Crystals of space group P3m1, calculated Young's modulus and elastic constant C33

For 7 crystals of space group P3m1, MACE calculations at the MACE-MPA-0 level give the Young's modulus and elastic constant C33 shown below.

```
crystal      Young's modulus (GPa)  C33 (GPa)
CoPb2TeSe2                      42      51.95
Al3Ga4InSb8                     63      96.25
Ge2Sn                           63     100.04
Co3Ag5PdSn3                     32     113.14
In2Ni2Au                       102     205.15
CoNi2Cu                        198     319.57
MgBe3O4                        201     363.13
```

The Young's modulus is mostly higher where the elastic constant C33 is higher. Against this tendency, the elastic constant C33 of Co3Ag5PdSn3 exceeds that of Al3Ga4InSb8 (113.14 GPa against 96.25 GPa), while its Young's modulus is lower: 32 GPa against 63 GPa.